Here we collect 16 crystals of two elements. For each, the effective electron mass, mean nearest-neighbour distance and effective hole mass were calculated with r2SCAN+D3(BJ), using the unnamed plane-wave code.

| crystal | structure | electron mass (mₑ) | mean nearest-neighbour distance (Å) | hole mass (mₑ) |
|---|---|---|---|---|
| Bi2Te3 | R3m | 0.12 | 3.09 | 0.2 |
| ZnSe | zinc blende | 0.13 | 2.44 | 0.3 |
| TeSe5 | C2 | 0.19 | 2.43 | 0.3 |
| InS | R-3m | 0.18 | 2.52 | 0.3 |
| CdS | zinc blende | 0.15 | 2.53 | 0.4 |
| TeSe11 | C2 | 0.22 | 2.40 | 0.4 |
| ZnS | zinc blende | 0.20 | 2.32 | 0.4 |
| AsSe2 | C2 | 1.11 | 2.38 | 0.5 |
| AlN | wurtzite | 0.31 | 1.88 | 0.7 |
| In2Se3 | Pnma | 0.17 | 2.59 | 0.7 |
| AuBr | P4_2/ncm | 0.70 | 2.47 | 0.7 |
| Ga2Se5 | C2/m | 0.23 | 2.42 | 0.7 |
| HfS2 | CdI2 type | 0.61 | 2.54 | 0.8 |
| Se2C | Pnma | 1.27 | 1.69 | 1.1 |
| NiO2 | CdI2 type | 0.84 | 1.86 | 3.4 |
| CO2 | Pnma | 0.75 | 1.16 | 3.7 |

Among these crystals, Se2C has the largest effective electron mass, at 1.27 mₑ, and Bi2Te3 the smallest effective electron mass, at 0.12 mₑ. There is a general tendency for the effective electron mass to be larger in crystals whose effective hole mass is larger.

Compare In2Se3 with TeSe11. Although the effective hole mass of In2Se3 (0.7 mₑ) is larger than that of TeSe11 (0.4 mₑ), the effective electron mass of In2Se3 (0.17 mₑ) is smaller than that of TeSe11 (0.22 mₑ). We see the same kind of departure when comparing HfS2 with AsSe2. Here HfS2 has the larger effective hole mass, 0.8 mₑ as opposed to 0.5 mₑ, and yet its effective electron mass (0.61 mₑ) is smaller than that of AsSe2 (1.11 mₑ). Averaged over the 3 crystals that contain tellurium, the effective electron mass is 0.18 mₑ, compared with 0.51 mₑ for the remaining crystals.